For 6 crystals of three elements, we calculated the transverse speed of sound and minimum optical phonon frequency with r2SCAN, using the unnamed plane-wave code. The results are collected in the table below.

| crystal | structure | transverse speed of sound (km/s) | min. optical phonon at Γ (cm⁻¹) |
|---|---|---|---|
| WMoSi4 | Cmmm | 5.000 | 186 |
| Si2N2O | Cmc2_1 | 6.028 | 185 |
| ScGaO3 | R32 | 4.218 | 175 |
| HfGeO4 | Cmmm | 3.933 | 138 |
| Ga2CdO4 | I-4 | 2.294 | 106 |
| ZnSiAs2 | I-42d | 3.215 | 81 |

Of all entries, Si2N2O shows the highest transverse speed of sound and Ga2CdO4 the lowest, at 6.028 km/s and 2.294 km/s respectively. The minimum optical phonon frequency and the transverse speed of sound broadly rise together: a higher minimum optical phonon frequency usually goes with a higher transverse speed of sound. Compared with Si2N2O, WMoSi4 has a higher minimum optical phonon frequency (186 cm⁻¹ versus 185 cm⁻¹) but a transverse speed of sound that is lower (5.000 km/s versus 6.028 km/s), contrary to the general tendency. A mean transverse speed of sound of 4.748 km/s is found for the 3 crystals that contain silicon, compared with 3.482 km/s for the rest.